Table: ionisation energy and minimum direct gap for films with (11-20) faces

The table below gives the ionisation energy and minimum direct gap of 10 films with (11-20) faces, all calculated with HSEsol in VASP. The geometries come from a prior relaxation with LDA.

| crystal | crystal structure | film | ionisation energy (eV) | minimum direct gap (eV) |
|---|---|---|---|---|
| CdHgSeS(11-20) | R3m | 8.4 Å | 6.176 | 1.9 |
| AlIn2Sb3(11-20) | P3m1 | 9.0 Å | 5.132 | 1.7 |
| Cd2TeSe(11-20) | P3m1 | 8.8 Å | 6.130 | 2.4 |
| NaYF4(11-20) | R-3m | 7.7 Å | 9.058 | 8.0 |
| BP(11-20) | wurtzite | 4.7 Å | 6.200 | 1.5 |
| NaNbSeS(11-20) | P-6m2 | 8.5 Å | 4.051 | 0.6 |
| MgSnSeS(11-20) | R3m | 3.9 Å | 5.709 | 3.2 |
| Al2InSb3(11-20) | P3m1 | 6.6 Å | 5.274 | 0.8 |
| Hg2TeSe(11-20) | P3m1 | 4.4 Å | 5.742 | 2.3 |
| TlBiTeSe(11-20) | R3m | 8.7 Å | 4.898 | 1.4 |

NaYF4(11-20) has the highest ionisation energy in the table (9.058 eV). The lowest ionisation energy belongs to NaNbSeS(11-20) (4.051 eV). In most cases, the crystal with the larger minimum direct gap also has the higher ionisation energy. Compare MgSnSeS(11-20) with BP(11-20): minimum direct gap 3.2 eV against 1.5 eV, ionisation energy 5.709 eV against 6.200 eV. The minimum direct gap of MgSnSeS(11-20) is larger, and still its ionisation energy is lower.